### Computed band gap and net spin moment per atom of crystals of three elements

We calculate the band gap and net spin moment per atom of 8 crystals of three elements with HSE03 in VASP and collect the values in the table below. The structures come from a prior relaxation with r2SCAN. We obtain the mean atomic mass from the formula, not from the calculations.

```
crystal,band gap (eV),net moment per atom (μB),mean atomic mass (u)
MnGeO3 (R-3),3.3,0.00,35.1
TiMnO3 (R-3),3.1,0.00,30.2
MnBe3Se4 (P-43m),2.5,0.62,49.7
BiFeO3 (R3c),2.5,1.00,62.6
MnSnO3 (R-3),2.1,0.00,44.3
MnBeSe2 (P-4m2),1.8,1.25,55.5
CrAgS2 (R3m),1.5,0.75,56.0
Zn2Co3O8 (P6_3mc),1.5,0.23,33.5
```

The table shows a tendency for the net spin moment per atom to increase with the mean atomic mass. MnSnO3 and Zn2Co3O8 go against this tendency: MnSnO3 has the higher mean atomic mass (44.3 u against 33.5 u), yet its net spin moment per atom is smaller (0.00 μB against 0.23 μB). Crystals that contain oxygen (5 of them) reach a mean net spin moment per atom of 0.25 μB, against 0.87 μB for the rest.